We calculated the Fermi velocity and volume per atom of 10 elemental crystals with TM as implemented in VASP 6.6.1, and the values are collected in the table.

| crystal | mean Fermi velocity (×10⁵ m/s) | volume per atom (Å³) |
|---|---|---|
| Ti (hcp) | 2.872 | 17.140 |
| Nb (hcp) | 4.726 | 18.310 |
| Ir (R-3m) | 5.369 | 14.125 |
| Nb (bcc) | 5.560 | 17.787 |
| Rh (fcc) | 6.058 | 13.726 |
| W (bcc) | 8.007 | 15.879 |
| Cu (hcp) | 9.482 | 11.331 |
| Cu (bcc) | 10.734 | 11.363 |
| Cu (fcc) | 10.848 | 11.271 |
| Al (fcc) | 14.567 | 15.748 |

The volume per atom was largest for Nb (hcp) (18.310 Å³) and smallest for Cu (fcc) (11.271 Å³). Crystals with a larger volume per atom generally had a lower Fermi velocity, although the trend was not strict. The trend was broken by Al and Cu (hcp): although the volume per atom was larger for Al (15.748 Å³) than for Cu (hcp) (11.331 Å³), the Fermi velocity of Al was higher, at 14.567 ×10⁵ m/s against 9.482 ×10⁵ m/s. The mean volume per atom was 11.322 Å³ among the 3 crystals that contain copper and 16.102 Å³ among those that did not.